To get a feel for how such data can be read, we start from a table of 10 crystals of space group Imm2. Their effective hole mass, maximum zone-centre phonon frequency without LO shift and shear modulus were calculated with PBEsol in GPAW 26.7.0.

```
crystal     hole mass (mₑ)  max. phonon at Γ, no LO shift (cm⁻¹)  shear modulus (GPa)
Si5Ge                 0.20                                 500.1                59.61
SiGe2                 0.11                                 404.0                53.83
Al2GaAs3              0.18                                 356.1                40.02
Al2GaSbAs2            0.17                                 348.2                36.14
Al2InSbAs2            0.12                                 344.8                31.33
AlGa2Sb3              0.08                                 310.8                30.58
Zn2HgSeS2             0.18                                 314.4                25.40
MgZn2Se3              0.30                                 293.1                22.45
ZnCd2Te3              0.16                                 178.0                17.24
Cd3Te2Se              0.12                                 181.2                14.87
```

As a rule of thumb for this table, a higher maximum zone-centre phonon frequency without LO shift mostly comes with a higher shear modulus, even if not every pair of crystals follows it. We should not expect the rule to hold for every pair. For Zn2HgSeS2 and AlGa2Sb3, the maximum zone-centre phonon frequency without LO shift values are 314.4 cm⁻¹ and 310.8 cm⁻¹, so Zn2HgSeS2 has the higher one, but the shear modulus values are 25.40 GPa and 30.58 GPa, and the shear modulus of Zn2HgSeS2 is lower. If we sort the table by maximum zone-centre phonon frequency without LO shift, Si5Ge comes out on top with 500.1 cm⁻¹, and ZnCd2Te3 sits at the bottom with 178.0 cm⁻¹. Averaged over the 3 crystals that contain zinc, the maximum zone-centre phonon frequency without LO shift is 261.8 cm⁻¹. For all the other crystals, the average is 349.3 cm⁻¹.